Point defects in crystals that contain strontium and their calculated maximum atomic spin moment and gap between filled and empty levels

For 10 point defects in crystals that contain strontium, the maximum atomic spin moment and gap between filled and empty levels were calculated with HSE06@PBE, using GPAW 26.7.0, and are collected in the table that follows. The structures on which these results rest had been relaxed with PBEsol beforehand.

```
crystal     crystal structure                                                                        defect  max. spin moment of an atom (μB)  gap between filled and empty levels (eV)
SrLaGaO4                 Imm2  Ga-on-Sr antisite, −1.5% biaxial strain in the (100) plane, cell of 35 atoms                             0.302                                     1.573
Sr2Zr7O16                 R-3                                              H interstitial, cell of 26 atoms                             0.105                                     1.010
Sr2H2BrCl                P4mm                                                   H vacancy, cell of 23 atoms                             0.041                                     1.496
Sr2NCl                   R-3m             C-doped, +1% biaxial strain in the (0001) plane, cell of 28 atoms                             0.197                                     1.368
Sr2CaTeO6              P2_1/c                                                                       8.33% N                             0.272                                     1.877
Sr2BBrN2                 R-3m                                                  Sr vacancy, cell of 23 atoms                             0.162                                     1.024
SrCdF4                   R-3m                                                    Ag-doped, cell of 24 atoms                             0.557                                     2.612
SrLi4Se2I2             P4/mmm                                     I vacancy (4-fold site), cell of 35 atoms                             0.021                                     0.669
Sr2In2O5                 Ima2                                                                          5% P                             0.234                                     1.260
SrSi6N8                  Imm2                                                                       12.5% C                             0.211                                     1.656
```

Among these crystals, Ag-doped SrCdF4 has the largest maximum atomic spin moment and the I vacancy in SrLi4Se2I2 the smallest. A general tendency may be observed here: the larger the maximum atomic spin moment, the larger, as a rule, the gap between filled and empty levels. The tendency does not hold in every case. Compare the Sr vacancy in Sr2BBrN2 and the H vacancy in Sr2H2BrCl: the former has the larger maximum atomic spin moment (0.162 μB against 0.041 μB), but its gap between filled and empty levels is smaller (1.024 eV against 1.496 eV).